## Computed maximum shift of a host atom, defect formation energy and density of states near the Fermi level across a set of point defects in crystals that contain silicon

Listed here are 6 point defects in crystals that contain silicon together with their maximum shift of a host atom, defect formation energy and density of states near the Fermi level, which were obtained from PBE calculations in SIESTA.

| crystal | crystal structure | defect | max. shift of a host atom (Å) | defect formation energy (eV) | DOS within 0.4 eV of the Fermi level (states/eV per atom) |
|---|---|---|---|---|---|
| Li2Si | R-3m | Li interstitial, cell of 25 atoms | 0.14 | -0.377 | 0.204 |
| SiGe2Pb3 | P3m1 | Ge-on-Pb antisite (next to 1 Ge and 3 Si), cell of 24 atoms | 0.22 | -0.230 | 0.190 |
| Si2Sn3 | R-3m | Si vacancy (next to 4 Sn), cell of 29 atoms | 1.93 | 0.746 | 0.235 |
| Si3C | P-4m2 | C vacancy, cell of 31 atoms | 0.28 | 1.116 | 0.236 |
| Li15Si4 | I-43d | Si interstitial, cell of 39 atoms | 2.46 | 1.353 | 0.161 |
| Si6SnC | R3m | Sn vacancy, cell of 31 atoms | 0.45 | 1.451 | 0.244 |

In most cases, a higher defect formation energy goes together with a larger maximum shift of a host atom. One deviation concerns the C vacancy in Si3C and the Si vacancy in Si2Sn3, where the defect formation energy is higher for the C vacancy in Si3C (1.116 eV, compared with 0.746 eV for the Si vacancy in Si2Sn3) but the maximum shift of a host atom of the C vacancy in Si3C (0.28 Å) is smaller than that of the Si vacancy in Si2Sn3 (1.93 Å). At the upper end of the range of maximum shift of a host atom lies the Si interstitial in Li15Si4 with 2.46 Å, and at the lower end the Li interstitial in Li2Si with 0.14 Å.

The defects are neutral, and their energies refer to atoms exchanged with the pure elements.